Calculations with rev-vdW-DF2, run in Quantum ESPRESSO 7.5, provide the density, elastic constant C11 and lattice parameter a of the 11 crystals of space group P-6m2 listed below. The mean atomic mass is not a result of the calculations but follows directly from the chemical formula.

| crystal | density (g/cm³) | C11 (GPa) | mean atomic mass (u) | a (Å) |
|---|---|---|---|---|
| WMoTe2Se2 | 8.3 | 158.90 | 115 | 3.424 |
| GaP | 3.6 | 189.25 | 50 | 3.922 |
| BN | 2.3 | 881.58 | 12 | 2.512 |
| MoTeSe | 7.3 | 150.12 | 101 | 3.422 |
| BP | 2.2 | 400.17 | 21 | 3.212 |
| GaN | 5.1 | 397.76 | 42 | 3.215 |
| WMoS4 | 6.3 | 233.51 | 68 | 3.171 |
| BSb | 4.8 | 241.18 | 66 | 3.725 |
| WMoSe4 | 8.0 | 183.98 | 99 | 3.299 |
| TaWTe4 | 9.1 | 116.75 | 146 | 3.631 |
| GaBAsN | 4.3 | 371.43 | 42 | 3.303 |

A higher elastic constant C11 is usually accompanied by a lower mean atomic mass in this table. Not every pair follows the trend. WMoTe2Se2, whose elastic constant C11 is higher than that of MoTeSe (158.90 GPa versus 150.12 GPa), has a mean atomic mass of 115 u, which is higher than the 101 u found for MoTeSe. The 3 crystals that contain nitrogen have a mean elastic constant C11 of 550.26 GPa, compared with 209.23 GPa for the others. The elastic constant C11 is highest for BN, with 881.58 GPa, and lowest for TaWTe4, with 116.75 GPa.